Below are volume per atom and density of 9 crystals that contain tin. They come from r2SCAN calculations run in GPAW. No calculation was needed for the mean atomic mass. The formula gives it.

| crystal | volume per atom (Å³) | mean atomic mass (u) | density (g/cm³) |
|---|---|---|---|
| Ba2TiSnO6 (P4mm) | 13.6 | 53.7 | 6.554 |
| Si4GeSnPbC5 (Cm) | 13.9 | 47.6 | 5.704 |
| Si2Sn (P6/mmm) | 20.2 | 58.3 | 4.786 |
| CuAu2Sn3 (P-6m2) | 21.6 | 135.6 | 10.446 |
| GeSn2S3 (P-3m1) | 22.7 | 67.7 | 4.945 |
| Sn2SeS (P4/mmm) | 25.8 | 87.1 | 5.597 |
| SrMnSn (P4/nmm) | 28.0 | 87.1 | 5.163 |
| SnPb2TeSe2 (I4/mmm) | 30.3 | 136.4 | 7.485 |
| ZnSnSb2 (I-42d) | 31.3 | 106.9 | 5.673 |

Sorting by the mean atomic mass roughly sorts the crystals by the volume per atom as well, in the same direction. CuAu2Sn3 and SrMnSn go against the tendency. The mean atomic mass is higher for CuAu2Sn3, at 135.6 u against 87.1 u. Its volume per atom is still smaller, at 21.6 Å³ against 28.0 Å³. With a mean atomic mass of 135.6 u, CuAu2Sn3 nearly matches SnPb2TeSe2 at 136.4 u. The volume per atom is 21.6 Å³ for CuAu2Sn3 but 30.3 Å³ for SnPb2TeSe2. The calculations say nothing about whether each crystal can be made. Some are only known on paper.